Calculations with r2SCAN in the unnamed code gave the density, minimum direct gap, lattice thermal conductivity at 300 K and mean nearest-neighbour distance listed here. The table holds 12 crystals that contain zinc.

| crystal | structure | density (g/cm³) | minimum direct gap (eV) | lattice thermal conductivity at 300 K (W/(m K)) | mean nearest-neighbour distance (Å) |
|---|---|---|---|---|---|
| ZnBeTe2 | Pmc2_1 | 5.367 | 2.333 | 16.36 | 2.5010 |
| Zn2SeS | I-42d | 4.760 | 2.241 | 17.94 | 2.3676 |
| ZnCd3Te4 | P3m1 | 5.644 | 1.178 | 4.02 | 2.7678 |
| Zn6Te3Se2S | P3m1 | 5.323 | 0.952 | 7.44 | 2.4847 |
| MgZnO2 | P-4m2 | 4.281 | 2.516 | 44.02 | 1.9679 |
| Mg2Zn3SeS4 | I-4m2 | 3.509 | 2.962 | 13.86 | 2.3879 |
| Zn2CdSe3 | Imm2 | 5.401 | 1.461 | 7.76 | 2.4835 |
| MgZn5Se2S4 | P3m1 | 4.176 | 2.225 | 13.05 | 2.3579 |
| Zn3CdSeS3 | P3m1 | 4.618 | 1.883 | 10.19 | 2.3756 |
| ZnBeS2 | Pmc2_1 | 3.406 | 3.883 | 22.69 | 2.1677 |
| Zn3Hg3Se2S4 | P3m1 | 6.312 | 0.634 | 1.31 | 2.4356 |
| ZnCd2Te3 | P3m1 | 5.649 | 1.166 | 4.52 | 2.7426 |

Compare lattice thermal conductivity at 300 K and minimum direct gap. In most cases, the crystal with the higher lattice thermal conductivity at 300 K also has the larger minimum direct gap. The tendency does not hold for Zn2SeS and Mg2Zn3SeS4. The lattice thermal conductivity at 300 K is 17.94 W/(m K) for Zn2SeS and 13.86 W/(m K) for Mg2Zn3SeS4. The minimum direct gap is 2.241 eV for Zn2SeS and 2.962 eV for Mg2Zn3SeS4, so smaller for Zn2SeS. MgZnO2 has the highest lattice thermal conductivity at 300 K, at 44.02 W/(m K). Zn3Hg3Se2S4 has the lowest, at 1.31 W/(m K).